Films with (010) faces that contain cobalt: mean nearest-neighbour distance and surface energy

Here 10 films with (010) faces that contain cobalt are compared by their mean nearest-neighbour distance and surface energy, each value calculated with MEAM as implemented in LAMMPS.

| crystal | crystal structure | film | mean nearest-neighbour distance (Å) | surface energy (J/m²) |
|---|---|---|---|---|
| Al6Co(010) | Immm | 7.5 Å | 2.55 | 1.1 |
| Al3CoNi2(010) | P2_1/m | 4.0 Å | 2.40 | 1.4 |
| MnFe2Co(010) | Imm2 | 4.0 Å | 2.46 | 2.0 |
| MnFeCo2(010) | Imm2 | 8.0 Å | 2.41 | 2.0 |
| Fe3CoNi2(010) | C2/m | 7.2 Å | 2.43 | 2.1 |
| FeCo(010) | Cmme | 5.9 Å | 2.42 | 2.2 |
| Fe3Co2Ni(010) | Cmmm | 17.5 Å | 2.46 | 2.3 |
| Fe2Co(010) | Fmmm | 7.9 Å | 2.42 | 2.3 |
| Fe3Co(010) | Cmmm | 4.0 Å | 2.40 | 2.3 |
| Fe5Co(010) | Cmmm | 6.0 Å | 2.44 | 2.3 |

Comparing mean nearest-neighbour distance with surface energy row by row, no consistent pattern appears.